### Distance to the site's neighbours and change in volume per atom for point defects in crystals that contain gallium

Calculated values of distance to the site's neighbours and change in volume per atom for 13 point defects in crystals that contain gallium follow. Method: PET-MAD-S 1.6. Program: UPET 0.3.1.

```
crystal     crystal structure                                             defect  mean distance to neighbours (Å)  change in volume (%)
Al5GaN6                    Cm                                            16.7% O                             1.94                  0.25
Hf2GaSb3                P-4m2                         Ge-doped, cell of 24 atoms                             2.89                  0.10
Ga3BiAs2                   Cm                         Zn-doped, cell of 24 atoms                             2.54                 −0.72
Ga4Ru3                   C2/m  16.7% Ag, −0.5% biaxial strain in the (100) plane                             2.71                  3.86
Sc3GaN4                  Pmmm                                            6.25% O                             2.28                  0.04
GaIn2P3                  P3m1                         Cd-doped, cell of 24 atoms                             2.51                 −0.13
Ga3SbP2                  P3m1                                           16.7% Te                             2.67                  0.56
GaBi              zinc blende                                           6.25% Se                             2.67                 −0.76
Zr3Ga2                 P4/mbm                         Ge-doped, cell of 30 atoms                             2.83                 −0.15
AlGa5As2P4               P3m1                         Hg-doped, cell of 36 atoms                             2.52                  1.12
Ga3Te4                  Fd-3m                                           8.33% Zn                             2.66                 −0.97
GaInSb2                   R3m                                             25% Te                             2.95                  3.78
Ga2InSb3                 P3m1                          S-doped, cell of 24 atoms                             2.66                 −0.99
```

Range of the change in volume per atom: from −0.99 % for S-doped Ga2InSb3 to 3.86 % for Ga4Ru3 with 16.7% Ag. In this set, the distance to the site's neighbours is no guide to the change in volume per atom. The distance to the site's neighbours of Ga4Ru3 with 16.7% Ag and of Ga3SbP2 with 16.7% Te is almost equal, 2.71 Å against 2.67 Å. The change in volume per atom is not: 3.86 % against 0.56 %.